Computed gap between filled and empty levels and maximum atomic spin moment for gold-doped crystals

Using SIESTA, I obtained the gap between filled and empty levels and maximum atomic spin moment of 9 gold-doped crystals at the PBE level. These calculated values are listed in the table. I took the crystal structures from earlier relaxations performed with PBEsol.

| crystal | crystal structure | defect | gap between filled and empty levels (eV) | max. spin moment of an atom (μB) |
|---|---|---|---|---|
| Mn2SiS4 | Pnma | Au-doped, cell of 28 atoms | 0.0 | 4.388 |
| Rb2MgF4 | I4/mmm | Au-doped, cell of 35 atoms | 0.6 | 0.597 |
| Mg2SiGeO6 | R3 | Au-doped, cell of 40 atoms | 0.0 | 0.490 |
| MgCdSiSnO6 | R3 | Au-doped, cell of 40 atoms | 0.0 | 0.483 |
| Mg2TiGeO6 | R3 | Au-doped, cell of 40 atoms | 0.5 | 0.461 |
| ScZnInO4 | R3m | Au-doped, cell of 28 atoms | 0.1 | 0.396 |
| Cs2PdF6 | Fm-3m | Au-doped, cell of 36 atoms | 0.5 | 0.394 |
| MgSe | zinc blende | Au-doped, cell of 54 atoms | 0.0 | 0.275 |
| Al2CdS4 | I-4 | Au-doped, cell of 35 atoms | 0.1 | 0.267 |

The maximum atomic spin moment ranges from 0.267 μB for Au-doped Al2CdS4 to 4.388 μB for Au-doped Mn2SiS4. Knowing the gap between filled and empty levels of a crystal here gives no clear indication of its maximum atomic spin moment. I find a mean maximum atomic spin moment of 1.787 μB for the 3 crystals that contain silicon, and of 0.398 μB for the rest.